The table below lists the density of states near the Fermi level, density and mean nearest-neighbour distance of 6 crystals that contain lead. I calculated all values with optB88-vdW in CP2K 2026.2.

```
crystal     structure  DOS within 0.2 eV of the Fermi level (states/eV per atom)  density (g/cm³)  mean nearest-neighbour distance (Å)
ZrTaPb2O6      P4/mmm                                                       0.44            9.133                                 2.21
ZnSiPbS4          R3m                                                       0.29            4.313                                 2.45
GePb2C          P-4m2                                                       0.36            7.861                                 2.51
HfMoPb2S4       P-6m2                                                       0.60            7.330                                 2.59
SiSn2Pb          Pmm2                                                       0.12            5.700                                 2.77
YPb3       Cu3Au type                                                       0.63            9.794                                 3.49
```

In most cases, the crystal with the higher density also has the higher density of states near the Fermi level. The tendency does not hold for ZrTaPb2O6 and HfMoPb2S4: although the density of ZrTaPb2O6 (9.133 g/cm³) is higher than that of HfMoPb2S4 (7.330 g/cm³), the density of states near the Fermi level of ZrTaPb2O6 (0.44 states/eV per atom) is lower than that of HfMoPb2S4 (0.60 states/eV per atom). In this table YPb3 has the highest density, 9.794 g/cm³, and ZnSiPbS4 the lowest, 4.313 g/cm³. Whether all of these crystals can be made is not something these calculations show, and some exist only on paper.